What follows is a table of 9 crystals of space group P4/mmm that contain sulfur. The volumes per atom in it were calculated at the PBE level with Quantum ESPRESSO. Unlike the other columns, the mean atomic mass is simply worked out from the formula.

```
crystal     volume per atom (Å³)  mean atomic mass (u)
SnPb3Te2S2                  31.0                 132.5
BaMgS2                      27.2                  56.4
MgCdS2                      19.5                  50.2
Zr2SN                       15.0                  57.1
Zn4Bi2S                     25.6                 101.6
MoSO6                       11.4                  28.0
TiPbSO2                     15.7                  63.8
BaCa2PbS                    35.3                  91.3
Sn2TeS                      29.2                  99.3
```

Of all the entries, MoSO6 has the smallest volume per atom (11.4 Å³), while BaCa2PbS has the largest (35.3 Å³). On the whole, volume per atom and mean atomic mass rise together here. Where the volume per atom is larger, the mean atomic mass is usually higher as well. Compare BaMgS2 with TiPbSO2. Although BaMgS2 has the larger volume per atom, 27.2 Å³ against 15.7 Å³, its mean atomic mass of 56.4 u is lower than that of TiPbSO2, 63.8 u.